Crystals of two elements, calculated basal-plane Drude plasma energy and product of resistivity and mean free path

This table holds calculated values of the basal-plane Drude plasma energy and product of resistivity and mean free path for 14 crystals of two elements. All calculations used LDA and were run in FLEUR. The relaxation of the structures was carried out with PBEsol, before the calculations reported here.

| crystal | basal-plane Drude plasma energy (eV) | resistivity × mean free path (×10⁻¹⁶ Ω m²) |
|---|---|---|
| AlCu (WC type) | 6.296 | 12.4 |
| AgPt (P4/mmm) | 7.651 | 8.2 |
| MoC (WC type) | 4.443 | 16.1 |
| LiAg (R-3m) | 8.278 | 8.8 |
| TaAl (P4/mmm) | 4.732 | 12.8 |
| CuPt (R-3m) | 7.949 | 8.0 |
| AlIn (P4/mmm) | 11.346 | 5.8 |
| ZrH2 (I4/mmm) | 3.678 | 19.1 |
| ZrAl (P4/mmm) | 5.666 | 9.5 |
| AgAu (P4/mmm) | 8.343 | 9.4 |
| TiAl (P4/mmm) | 5.087 | 8.6 |
| NbRh (P4/mmm) | 7.689 | 5.6 |
| CuIr (WC type) | 6.742 | 6.4 |
| NiW (P4/mmm) | 7.182 | 6.4 |

As a rule, the product of resistivity and mean free path tends to be smaller where the basal-plane Drude plasma energy is higher. An example that does not fit is AgAu, whose basal-plane Drude plasma energy (8.343 eV) is higher than that of CuIr (6.742 eV), although its product of resistivity and mean free path (9.4 ×10⁻¹⁶ Ω m²) is larger than that of CuIr (6.4 ×10⁻¹⁶ Ω m²). Of all entries, ZrH2 has the largest product of resistivity and mean free path (19.1 ×10⁻¹⁶ Ω m²), while NbRh has the smallest (5.6 ×10⁻¹⁶ Ω m²).